We calculated the density, density of states near the Fermi level and mean nearest-neighbour distance of 9 crystals of three elements with PBE. The runs were done in GPAW. The table shows the results. Mean atomic mass is fixed by the formula. It is not an output of the calculations.

```
crystal,structure,mean atomic mass (u),density (g/cm³),DOS within 0.2 eV of the Fermi level (states/eV per atom),mean nearest-neighbour distance (Å)
NiPdSi2,Pmc2_1,55.32,6.72,0.26,2.352
BSbP2,P-4m2,48.63,4.42,0.33,2.209
KNi2Se2,I4/mmm,62.89,5.09,1.20,2.588
NaSbP2,Fd-3m,51.67,1.83,0.96,3.046
InBAs2,P-4m2,68.87,5.50,0.05,2.299
YGa2Pt2,I4/mmm,123.70,11.11,0.51,2.641
Hf2CrN3,P-3m1,75.17,11.60,0.32,2.187
NbSi2B,R3m,39.97,4.76,0.42,2.302
NiPtTe2,P-3m1,127.24,10.39,0.65,2.713
```

The density of states near the Fermi level and the mean nearest-neighbour distance tend to rise together. A higher density of states near the Fermi level mostly goes with a larger mean nearest-neighbour distance. One exception is BSbP2. It has a higher density of states near the Fermi level than NiPdSi2 (0.33 states/eV per atom against 0.26 states/eV per atom), but a smaller mean nearest-neighbour distance (2.209 Å against 2.352 Å). The largest value of the mean nearest-neighbour distance is 3.046 Å, for NaSbP2. The smallest is 2.187 Å, for Hf2CrN3.